## Crystals of space group P-3m1 and their calculated c-axis product of resistivity and mean free path, basal-plane Drude plasma energy, longitudinal speed of sound and Debye temperature

Calculations with PBEsol in VASP 6.6.1 give the c-axis product of resistivity and mean free path, basal-plane Drude plasma energy, longitudinal speed of sound and Debye temperature listed below for 10 crystals of space group P-3m1.

```
crystal	c-axis product of resistivity and mean free path (×10⁻¹⁶ Ω m²)	basal-plane Drude plasma energy (eV)	longitudinal speed of sound (km/s)	elastic Debye temperature (K)
CdAg2Au	10.5	7.79	3.53	197.2
Y3Mg2Zn	17.9	3.21	4.41	277.4
Ti3MoGe2	10.3	2.90	5.64	341.5
Al3Ni2Rh	7.5	6.16	6.18	416.9
ScAl3Ni2	10.5	4.82	6.21	427.9
Al3CoIr2	19.4	4.28	5.69	432.1
IrRu	5.8	8.39	5.87	442.3
Al2Ni	8.8	6.29	6.46	475.3
TaMo2C2N	15.4	6.69	7.03	560.9
ZrNbC2	11.4	4.58	7.89	639.2
```

Of all crystals listed, ZrNbC2 has the highest longitudinal speed of sound (7.89 km/s), while CdAg2Au has the lowest (3.53 km/s). On the whole, a higher Debye temperature goes together with a higher longitudinal speed of sound in this table.

One exception concerns Al3CoIr2 and Al3Ni2Rh. The Debye temperature is higher for Al3CoIr2 (432.1 K) than for Al3Ni2Rh (416.9 K), while the longitudinal speed of sound of Al3CoIr2, at 5.69 km/s, is lower than that of Al3Ni2Rh, at 6.18 km/s. The tendency is also not followed by IrRu relative to ScAl3Ni2. At 442.3 K, the Debye temperature of IrRu is higher than that of ScAl3Ni2 (427.9 K), whereas the longitudinal speed of sound of IrRu, at 5.87 km/s, is lower than that of ScAl3Ni2, at 6.21 km/s.